Below are 8 crystals of the Cu3Au type. For each, the minimum optical phonon frequency, lattice parameter a and maximum zone-centre phonon frequency without LO shift are given. The values come from PBEsol calculations in GPAW.

```
crystal  min. optical phonon at Γ (cm⁻¹)  a (Å)  max. phonon at Γ, no LO shift (cm⁻¹)
BaIn3                               38.7   4.90                                122.62
LaHg3                               42.6   4.68                                102.36
SrIn3                               61.8   4.76                                144.81
CaIn3                               77.5   4.62                                187.42
Ir3W                               113.3   3.85                                169.39
VPt3                               115.6   3.87                                189.67
Co3Pt                              118.9   3.61                                224.12
PtRh3                              161.0   3.82                                232.21
```

There is a negative tendency. Where the minimum optical phonon frequency is higher, the lattice parameter a is mostly smaller. Not every pair fits. For SrIn3 the minimum optical phonon frequency is 61.8 cm⁻¹ and the lattice parameter a is 4.76 Å. For LaHg3 they are 42.6 cm⁻¹ and 4.68 Å. The lattice parameter a of SrIn3 is larger, although its minimum optical phonon frequency is higher. The mean lattice parameter a is 3.77 Å for the 3 crystals that contain platinum, and 4.56 Å for the rest.